Below are the mean nearest-neighbour distance and surface energy for 9 films with (0001) faces. All values come from PET-MAD-S 1.6 calculations that I ran in UPET.

```json
[
  {"crystal": "Fe(0001)", "crystal structure": "hcp", "film": "5.8 Å", "mean nearest-neighbour distance (Å)": 2.33, "surface energy (J/m²)": 3.28},
  {"crystal": "Mn3Ir(0001)", "crystal structure": "P6_3/mmc", "film": "7.9 Å", "mean nearest-neighbour distance (Å)": 2.36, "surface energy (J/m²)": 2.83},
  {"crystal": "SiO2(0001)", "crystal structure": "P3_221", "film": "18.4 Å", "mean nearest-neighbour distance (Å)": 1.60, "surface energy (J/m²)": 2.53},
  {"crystal": "Zr(0001)", "crystal structure": "P6/mmm", "film": "11.5 Å", "mean nearest-neighbour distance (Å)": 2.99, "surface energy (J/m²)": 2.29},
  {"crystal": "Ag3Au(0001)", "crystal structure": "P6_3/mmc", "film": "11.8 Å", "mean nearest-neighbour distance (Å)": 2.90, "surface energy (J/m²)": 0.90},
  {"crystal": "Ag3Sn(0001)", "crystal structure": "P6_3/mmc", "film": "4.7 Å", "mean nearest-neighbour distance (Å)": 2.92, "surface energy (J/m²)": 0.68},
  {"crystal": "Mg(0001)", "crystal structure": "hcp", "film": "20.6 Å", "mean nearest-neighbour distance (Å)": 3.18, "surface energy (J/m²)": 0.64},
  {"crystal": "Te(0001)", "crystal structure": "P3_121", "film": "13.9 Å", "mean nearest-neighbour distance (Å)": 2.76, "surface energy (J/m²)": 0.50},
  {"crystal": "CO2(0001)", "crystal structure": "P3_221", "film": "6.1 Å", "mean nearest-neighbour distance (Å)": 1.31, "surface energy (J/m²)": -0.88}
]
```

Within this table, the surface energy does not follow the mean nearest-neighbour distance in either direction. Mg(0001) has the largest mean nearest-neighbour distance in the table, at 3.18 Å, and CO2(0001) the smallest mean nearest-neighbour distance, at 1.31 Å.